A comparison of minimum optical phonon frequency, birefringence and lattice parameter a in crystals of space group P-62m

For each of 11 crystals of space group P-62m, the minimum optical phonon frequency, birefringence and lattice parameter a given in the table were obtained from PBEsol calculations carried out with VASP 6.6.1.

\begin{tabular}{lrrr}
\hline
crystal & min. optical phonon at Γ (cm⁻¹) & birefringence, extraordinary less ordinary index & a (Å) \\
\hline
Ba2H3NO6 & -47.32 & -0.052 & 6.89 \\
Ca2H3NO6 & 12.11 & -0.117 & 6.31 \\
ThCs2F6 & 39.54 & 0.027 & 7.14 \\
BaF2 & 43.43 & -0.015 & 6.75 \\
BaCl2 & 43.65 & -0.025 & 8.02 \\
Mg2SnF6 & 49.77 & 0.023 & 5.10 \\
SrF2 & 59.62 & -0.014 & 6.36 \\
RbO & 63.80 & 0.052 & 7.33 \\
KO & 105.79 & 0.068 & 6.99 \\
LiO & 109.86 & 0.300 & 5.33 \\
NaO & 148.31 & 0.137 & 6.20 \\
\hline
\end{tabular}

A positive relation between minimum optical phonon frequency and birefringence is apparent. Crystals whose minimum optical phonon frequency is higher generally have a higher birefringence, though not in every case. One departure from the trend concerns BaCl2 and ThCs2F6. With 43.65 cm⁻¹ against 39.54 cm⁻¹, BaCl2 has the higher minimum optical phonon frequency, but its birefringence (-0.025) is lower than that of ThCs2F6 (0.027). Among the crystals in the table, LiO has the highest birefringence, at 0.300, and Ca2H3NO6 has the lowest birefringence, at -0.117. A negative frequency in the phonon table should be read as an imaginary frequency. It signifies that the structure is unstable in this form.